Table of net spin moments per atom for crystals of three elements

The table lists net spin moments per atom for 15 crystals of three elements, calculated with LDA in VASP. Lattice parameters and atomic positions come from an earlier relaxation with PBE+D3(BJ). The mean atomic mass derives from the composition alone and was not part of the calculations.

| crystal | net moment per atom (μB) | mean atomic mass (u) |
|---|---|---|
| ReMoTe4 (P-6m2) | 0.00 | 132.1 |
| VPtTe4 (P2/m) | 0.25 | 126.1 |
| VAlTe4 (P2/m) | 0.05 | 98.1 |
| VBiSe4 (P-6m2) | 0.13 | 96.0 |
| Hf3V2Se10 (P-3m1) | 0.14 | 95.1 |
| V2Te3Se (P-3m1) | 0.24 | 93.9 |
| VWSe4 (P-6m2) | 0.10 | 91.8 |
| HfVSe4 (P2/m) | 0.16 | 90.9 |
| VSnSe4 (P3m1) | 0.18 | 80.9 |
| YVSe4 (P-6m2) | 0.15 | 76.0 |
| VAsSe4 (P-6m2) | 0.14 | 73.6 |
| VPtS4 (P2/m) | 0.18 | 62.4 |
| RuWO4 (P-6m2) | 0.08 | 58.2 |
| Zr3VS8 (P2/m) | 0.08 | 48.4 |
| V2SeS3 (P-6m2) | 0.16 | 46.2 |

ReMoTe4 has the smallest net spin moment per atom in the table, at 0.00 μB. The largest net spin moment per atom, 0.25 μB, is found for VPtTe4. The data give no consistent trend of mean atomic mass with net spin moment per atom.